**Crystals of space group P3m1: density and volume per atom**

For 12 crystals of space group P3m1, the density and volume per atom given here were computed with vdW-DF-cx, using SIESTA 5.4.2. The mean atomic mass needs no calculation of this kind, since it is fixed by the formula of each crystal.

<table>
<tr><th>crystal</th><th>mean atomic mass (u)</th><th>density (g/cm³)</th><th>volume per atom (Å³)</th></tr>
<tr><td>MgZn3S4</td><td>43.6</td><td>3.47</td><td>20.9</td></tr>
<tr><td>GaAl3N4</td><td>25.8</td><td>3.94</td><td>10.9</td></tr>
<tr><td>ScInCS</td><td>51.0</td><td>4.07</td><td>20.8</td></tr>
<tr><td>Ge3Sn</td><td>84.1</td><td>5.23</td><td>26.7</td></tr>
<tr><td>Sc2Ge2Te5</td><td>97.0</td><td>5.68</td><td>28.4</td></tr>
<tr><td>TiTa2Sn2Se10</td><td>95.8</td><td>6.74</td><td>23.6</td></tr>
<tr><td>BiAsTe2</td><td>134.8</td><td>7.23</td><td>30.9</td></tr>
<tr><td>TiPd4Te6Se4</td><td>103.7</td><td>7.42</td><td>23.2</td></tr>
<tr><td>Ta2CuAgS4</td><td>82.7</td><td>8.12</td><td>16.9</td></tr>
<tr><td>NiPb2TeSe2</td><td>126.4</td><td>8.50</td><td>24.7</td></tr>
<tr><td>TiPt4Te6Se4</td><td>127.3</td><td>8.94</td><td>23.6</td></tr>
<tr><td>InCoNi</td><td>77.5</td><td>9.01</td><td>14.3</td></tr>
</table>

The largest volume per atom in the set belongs to BiAsTe2 (30.9 Å³), and the smallest belongs to GaAl3N4 (10.9 Å³). There is a broad tendency for the volume per atom to follow the mean atomic mass, so that a higher mean atomic mass mostly comes with a larger volume per atom. Among the crystals that break the pattern are TiPd4Te6Se4 and Ge3Sn, where a higher mean atomic mass for TiPd4Te6Se4 (103.7 u against 84.1 u) goes with a smaller volume per atom (23.2 Å³ against 26.7 Å³). A near match in mean atomic mass (84.1 u for Ge3Sn, 82.7 u for Ta2CuAgS4) does not carry over to the volume per atom, which is 26.7 Å³ for Ge3Sn and 16.9 Å³ for Ta2CuAgS4.